Below are the calculated maximum shift of a host atom and outward shift of the neighbours of 9 silicon vacancies. All values come from GFN1-xTB calculations in tblite.

\begin{tabular}{lrrrr}
\hline
crystal & crystal structure & defect & max. shift of a host atom (Å) & mean outward shift of neighbours (Å) \\
\hline
SiGeSn2 & P3m1 & Si vacancy (next to 1 Ge and 3 Sn), cell of 31 atoms & 0.7 & -0.65 \\
Si2Sn & Pm & Si vacancy (site 3 of 8), cell of 23 atoms & 0.8 & -0.49 \\
Si5GeSnC5 & P3m1 & Si vacancy (site 3 of 5), cell of 35 atoms & 0.4 & 0.34 \\
Si5Sn3 & R3m & Si vacancy (site 2 of 5), cell of 31 atoms & 0.6 & -0.57 \\
Si2Ge & C2/m & Si vacancy (next to 2 Ge and 2 Si), −3\% biaxial strain in the (001) plane, cell of 35 atoms & 0.7 & -0.33 \\
Si7Sn & P-43m & Si vacancy (next to 4 Si), cell of 31 atoms & 0.5 & -0.31 \\
Si4Ge5Sn & Imm2 & Si vacancy (site 1 of 2), cell of 29 atoms & 2.1 & -0.56 \\
Si3Ge4Sn & Pmm2 & Si vacancy (site 2 of 2), cell of 31 atoms & 0.3 & -0.16 \\
SiGe7 & P-42m & Si vacancy, −1.5\% biaxial strain in the (001) plane, cell of 31 atoms & 0.2 & -0.15 \\
\hline
\end{tabular}

As a tendency, the maximum shift of a host atom is smaller for the crystals with a larger outward shift of the neighbours. The Si vacancy in Si2Sn does not follow this tendency: its outward shift of the neighbours is larger than that of the Si vacancy in Si5Sn3 (-0.49 Å compared with -0.57 Å), yet its maximum shift of a host atom is larger (0.8 Å compared with 0.6 Å). Among these crystals, the outward shift of the neighbours is largest for the Si vacancy in Si5GeSnC5, at 0.34 Å, and smallest for the Si vacancy in SiGeSn2, at -0.65 Å.